Density of states near the Fermi level and work function across films with (001) faces

Using Quantum ESPRESSO 7.5 and revPBE, the density of states near the Fermi level and work function were calculated for 6 films with (001) faces, as listed in the table below. The crystal structures were relaxed with PBEsol before these calculations.

| crystal | crystal structure | film | DOS within 0.2 eV of the Fermi level (states/eV per atom) | work function (eV) |
|---|---|---|---|---|
| Ni(001) | fcc | 5.2 Å | 1.61 | 4.8 |
| ReMo2(001) | Fmmm | 19.9 Å | 1.00 | 4.6 |
| VC(001) | rock salt | 14.4 Å | 0.57 | 4.1 |
| Au5Pd3Pt2(001) | – | 12 Å, Pt at the surface | 0.84 | 5.4 |
| TiSi2(001) | Cmcm | 8.9 Å | 0.34 | 4.4 |
| Y(001) | fcc | 7.5 Å | 2.37 | 2.8 |

Of all the crystals listed, Y(001) comes out with the highest density of states near the Fermi level (2.37 states/eV per atom), while TiSi2(001) has the lowest (0.34 states/eV per atom). No clear link between the density of states near the Fermi level and the work function shows up in these results.